Computed change in volume per atom and distance to the site's neighbours for a set of point defects in crystals that contain indium

This table collects the calculated change in volume per atom and distance to the site's neighbours of 8 point defects in crystals that contain indium. UPET 0.3.1 serves for all calculations, which use PET-MAD-S 1.6+D3(BJ).

```
crystal      crystal structure                      defect  change in volume (%)  mean distance to neighbours (Å)
Ga3In3Sb4P2               C222  Pb-doped, cell of 24 atoms                   1.3                            2.862
Sc2InN3                   Immm                      10% Zr                   0.8                            2.234
Sc3In2N5                  R-3m                       20% S                  11.3                            2.636
Cs2InAgCl6               Fm-3m  Ga-doped, cell of 40 atoms                  -1.6                            2.394
Ga2In5N7                   R3m                    6.67% Ge                  -1.6                            1.897
AlInAs2                  P-4m2  Sn-doped, cell of 32 atoms                   1.6                            2.618
Ga3InN4                   P3m1                     6.25% O                   0.5                            2.107
Al3Ga3InP7                  Cm                    16.7% Ge                   0.0                            2.346
```

A larger change in volume per atom mostly goes with a larger distance to the site's neighbours in this set. Ga3InN4 with 6.25% O and Ga-doped Cs2InAgCl6 illustrate a departure: the change in volume per atom is 0.5 % for Ga3InN4 with 6.25% O and -1.6 % for Ga-doped Cs2InAgCl6, but the distance to the site's neighbours of Ga3InN4 with 6.25% O (2.107 Å) is smaller than that of Ga-doped Cs2InAgCl6 (2.394 Å).